The table below lists the mean nearest-neighbour distance, formation energy and density of 8 crystals of three elements, which we calculate with PET-OMat-S in UPET.

```
crystal,structure,mean nearest-neighbour distance (Å),formation energy (eV/atom),density (g/cm³)
Ru6GeSn,R-3m,2.54,0.178,11.075
FeCo2Pt,P-6m2,2.51,0.024,12.207
CdCo3N,Pm-3m,2.09,0.001,8.814
Ti2Si3Ge,C2,2.57,-0.501,4.773
ZrPtGe2,Pmc2_1,2.62,-0.506,9.765
Cd4TeSe3,P6_3mc,2.71,-0.577,5.375
Cd5Se2S3,R3m,2.60,-0.631,4.910
Y5Pt2Bi,I4/mcm,3.01,-0.935,8.191
```

Where the formation energy is higher, the mean nearest-neighbour distance is mostly smaller. An exception is Ru6GeSn: its formation energy of 0.178 eV/atom is higher than that of CdCo3N (0.001 eV/atom), while its mean nearest-neighbour distance of 2.54 Å is larger than that of CdCo3N (2.09 Å). The formation energy is highest for Ru6GeSn, at 0.178 eV/atom, and lowest for Y5Pt2Bi, at -0.935 eV/atom.